**Table of defect formation energy and maximum shift of a host atom for point defects in crystals that contain fluorine**

The table holds defect formation energy and maximum shift of a host atom for 17 point defects in crystals that contain fluorine. The values come from SevenNet-l3i5+D3(BJ) calculations run in SevenNet 0.13.0.

```
crystal    crystal structure                                                                       defect  defect formation energy (eV)  max. shift of a host atom (Å)
LiPF6                    R-3    Li interstitial, +3% biaxial strain in the (0001) plane, cell of 33 atoms                          -2.5                            0.3
AgHF2                   R-3m                                                 Ag vacancy, cell of 51 atoms                           0.3                            0.3
BaSrF4                  R-3m                                          Sr-on-Ba antisite, cell of 24 atoms                          -0.1                            0.1
RbAsF6                   R-3                                                  F vacancy, cell of 23 atoms                           3.7                            0.2
BaF2                fluorite                                                 Ba vacancy, cell of 23 atoms                          12.5                            0.3
Rb2CaZnF6             P4/mmm                                   F vacancy (next to 1 Zn), cell of 29 atoms                           4.9                            0.2
KCaCO3F                P-6m2                                            Ca interstitial, cell of 29 atoms                           1.1                            2.8
RbBF4                   Cmcm                                                 Rb vacancy, cell of 35 atoms                           5.2                            0.6
AlF3                    R-3c                                                 Al vacancy, cell of 31 atoms                           3.2                            0.1
SrF2                fluorite                                                  F vacancy, cell of 23 atoms                           6.6                            0.1
BaClF                 P4/nmm                                                  F vacancy, cell of 23 atoms                           5.4                            0.1
BaPbF6                  R-3m  Pb interstitial, +1.6% biaxial strain in the (0001) plane, cell of 25 atoms                          -2.1                            2.4
Mg3ZnF8                 Immm                                    F vacancy (site 2 of 3), cell of 35 atoms                           6.2                            0.7
Cs2HfF6                P-3m1                                                  F vacancy, cell of 26 atoms                           5.6                            0.4
BaIF                  P4/nmm                                             F interstitial, cell of 25 atoms                          -1.8                            0.4
RbBiF6                   R-3     F interstitial, +2% biaxial strain in the (0001) plane, cell of 25 atoms                           0.4                            0.9
Cs2LiGaF6              P-3m1                                            Li interstitial, cell of 31 atoms                          -0.8                            0.6
```

The highest defect formation energy in the table belongs to the Ba vacancy in BaF2 (12.5 eV), the lowest to the Li interstitial in LiPF6 (-2.5 eV). Maximum shift of a host atom does not follow defect formation energy in any clear way across these crystals.